Listed below are the densities of states near the Fermi level of 12 crystals of space group P3m1. The numbers come from calculations with AM05 as the method and VASP 6.6.1 as the code. The structures used here had been relaxed beforehand with a different method, PBEsol. Mean atomic masses were worked out from the formulas and do not depend on the method of calculation.

```json
[
  {"crystal": "AlGaAsN", "mean atomic mass (u)": 46, "DOS within 0.2 eV of the Fermi level (states/eV per atom)": 0.102},
  {"crystal": "Al3CuAg", "mean atomic mass (u)": 50, "DOS within 0.2 eV of the Fermi level (states/eV per atom)": 0.283},
  {"crystal": "Ni2BrN", "mean atomic mass (u)": 53, "DOS within 0.2 eV of the Fermi level (states/eV per atom)": 0.976},
  {"crystal": "Fe2CoNi", "mean atomic mass (u)": 57, "DOS within 0.2 eV of the Fermi level (states/eV per atom)": 1.799},
  {"crystal": "MgZnGa2Ge2", "mean atomic mass (u)": 62, "DOS within 0.2 eV of the Fermi level (states/eV per atom)": 0.337},
  {"crystal": "Cu4TeSeS2", "mean atomic mass (u)": 66, "DOS within 0.2 eV of the Fermi level (states/eV per atom)": 0.702},
  {"crystal": "AlInSbN", "mean atomic mass (u)": 69, "DOS within 0.2 eV of the Fermi level (states/eV per atom)": 0.234},
  {"crystal": "MgGa2AgGe2", "mean atomic mass (u)": 69, "DOS within 0.2 eV of the Fermi level (states/eV per atom)": 0.362},
  {"crystal": "TiW3N4", "mean atomic mass (u)": 82, "DOS within 0.2 eV of the Fermi level (states/eV per atom)": 0.487},
  {"crystal": "W3MoN4", "mean atomic mass (u)": 88, "DOS within 0.2 eV of the Fermi level (states/eV per atom)": 0.625},
  {"crystal": "In3CuAg", "mean atomic mass (u)": 103, "DOS within 0.2 eV of the Fermi level (states/eV per atom)": 0.359},
  {"crystal": "CuAgSn3", "mean atomic mass (u)": 106, "DOS within 0.2 eV of the Fermi level (states/eV per atom)": 0.406}
]
```

No crystal here exceeds Fe2CoNi in density of states near the Fermi level, which reaches 1.799 states/eV per atom, and none falls below AlGaAsN, which comes to 0.102 states/eV per atom. Between the density of states near the Fermi level and the mean atomic mass, no consistent trend can be seen here. Although MgGa2AgGe2 (0.362 states/eV per atom) and In3CuAg (0.359 states/eV per atom) hardly differ in density of states near the Fermi level, the mean atomic mass is 69 u for the first and 103 u for the second.